Below are elastic constant C13, elastic constant C44, shear modulus and elastic constant C33 for 17 crystals that contain antimony, as obtained from calculations with PET-OMat-S in UPET.

```
crystal     structure  C13 (GPa)  C44 (GPa)  shear modulus (GPa)  C33 (GPa)
AlIn2Sb3        I-4m2         31       27.6                20.26      56.91
Al2GaSb3        I-4m2         35       36.6                28.66      74.48
In4SbAs2P         R3m         27       20.2                22.36      86.39
Rb3SbSe4        I-42m         11        2.2                 2.00      13.08
GaInSb2           R3m         21       18.4                20.49      75.75
Al2GaTlSb4      P-4m2         32       30.5                22.65      61.00
Al3SbPN          P3m1         61       29.6                25.09     161.91
La6AlSb        P4/mmm         33       28.4                21.66      64.10
Ni2SbBr         P-4m2         51       10.2                13.22     148.44
GaPb2SbO6      P4/mmm         87       69.3                78.94     219.99
Bi2SbTe3        P-3m1         31       34.7                20.56      46.52
AlGa2Sb3         P3m1         22       25.9                29.02      96.19
AlFe2SbO6          R3        105       73.1                79.43     247.66
Li2BiSbS6         R-3         13       10.2                 8.82      32.33
Mn2NiPdSb2        R3m         75       41.0                41.13     169.75
In6SbP5          P3m1         29       23.4                26.26     105.56
NaPbSb         P4/nmm         20        1.5                 2.66      34.41
```

- Of all entries, AlFe2SbO6 shows the highest shear modulus (79.43 GPa) and Rb3SbSe4 the lowest (2.00 GPa).
- A higher elastic constant C44 mostly goes with a higher shear modulus in this table.
- Compared with AlGa2Sb3, Bi2SbTe3 has a higher elastic constant C44 (34.7 GPa against 25.9 GPa) but a lower shear modulus (20.56 GPa against 29.02 GPa), contrary to the tendency.